# Computed density of states near the Fermi level and change in volume per atom for germanium-doped crystals that contain indium

The density of states near the Fermi level and change in volume per atom of 9 germanium-doped crystals that contain indium were computed at the r2SCAN level with the unnamed plane-wave code. The table below gives the results.

| crystal | crystal structure | defect | DOS within 0.4 eV of the Fermi level (states/eV per atom) | change in volume (%) |
|---|---|---|---|---|
| In2Pt | antifluorite | Ge-doped, cell of 24 atoms | 0.401 | -1.12 |
| LiIn3 | Cu3Au type | Ge-doped, cell of 32 atoms | 0.353 | -1.08 |
| Sc3InN | Pm-3m | Ge-doped, cell of 35 atoms | 0.471 | -1.07 |
| Nb3In | Pm-3n | Ge-doped, cell of 32 atoms | 1.194 | -1.00 |
| ScInPdPt | F-43m | Ge-doped, cell of 32 atoms | 0.454 | -0.95 |
| InTe | rock salt | Ge-doped, cell of 32 atoms | 0.416 | -0.65 |
| Ca2In8Ag | P4/mmm | Ge-doped, cell of 44 atoms | 0.406 | -0.54 |
| Ga3In5Ir4 | P-43m | Ge-doped, cell of 24 atoms | 0.439 | -0.03 |
| AlGaInBSb4 | Cm | Ge-doped, cell of 32 atoms | 0.117 | 0.50 |

No clear relation between the change in volume per atom and the density of states near the Fermi level appeared in this table.